**Calculated density of states near the Fermi level and maximum atomic spin moment of films with (010) faces**

Using SIESTA with AM05, I obtained the density of states near the Fermi level and maximum atomic spin moment of 9 films with (010) faces, listed in the table below. Before these calculations, I relaxed all structures with PBEsol.

| crystal | crystal structure | film | DOS within 0.2 eV of the Fermi level (states/eV per atom) | max. spin moment of an atom (μB) |
|---|---|---|---|---|
| CoNi2Si3(010) | – | 10 Å, Co at the surface | 0.425 | 0.1 |
| Zr2VCN2(010) | Imm2 | 6.7 Å | 0.336 | 0.7 |
| TiVO4(010) | Cmmm | 9.8 Å | 0.360 | 1.3 |
| HfTaCrN3(010) | Imm2 | 8.7 Å | 0.287 | 2.4 |
| Fe2Co(010) | Fmmm | 4.0 Å | 0.857 | 2.7 |
| Fe5Ni(010) | Cmmm | 7.8 Å | 1.073 | 2.8 |
| FeCo(010) | P2_1/m | 5.9 Å | 0.980 | 2.8 |
| Fe3CoNiPd(010) | Amm2 | 3.6 Å | 1.114 | 3.0 |
| Mn2AsP(010) | Pmc2_1 | 11.8 Å | 0.632 | 3.0 |

I find a mean maximum atomic spin moment of 2.8 μB for the 4 crystals that contain iron, and 1.5 μB for the rest. Crystals with a larger maximum atomic spin moment tend to have a higher density of states near the Fermi level as well, although the trend is not without exceptions. The tendency does not hold for HfTaCrN3(010) and CoNi2Si3(010). The maximum atomic spin moment of HfTaCrN3(010) is larger (2.4 μB, against 0.1 μB for CoNi2Si3(010)). Its density of states near the Fermi level is lower (0.287 states/eV per atom, against 0.425 states/eV per atom).